Crystals of space group Pm that contain germanium: volume per atom and formation energy

So what we're looking at is volume per atom and formation energy for 9 crystals of space group Pm that contain germanium, all calculated with MACE-MPA-0 in MACE 0.3.16.

```
crystal       volume per atom (Å³)  formation energy (eV/atom)
Si5GeN8                      10.90                     -0.9840
Ni3Ru5Si2Ge2                 12.75                     -0.3001
Hf2Si2GeSnN8                 13.75                     -0.7949
VNi2Pd3SiGe2                 13.82                     -0.4043
NiPt5Si5Ge                   14.33                     -0.5238
CoPt3SiGe3                   15.49                     -0.4769
Si4GeSnC2                    16.79                      0.3299
SiGe                         21.70                      0.0087
Si6GeSn                      22.45                      0.0677
```

For volume per atom, the two ends are Si6GeSn at 22.45 Å³ and Si5GeN8 at 10.90 Å³. There's a tendency here. Where the volume per atom is larger, the formation energy is usually higher as well. If you compare NiPt5Si5Ge with Ni3Ru5Si2Ge2, it goes against the trend. NiPt5Si5Ge has the larger volume per atom (14.33 Å³ against 12.75 Å³), and still its formation energy (-0.5238 eV/atom) is lower than that of Ni3Ru5Si2Ge2 (-0.3001 eV/atom).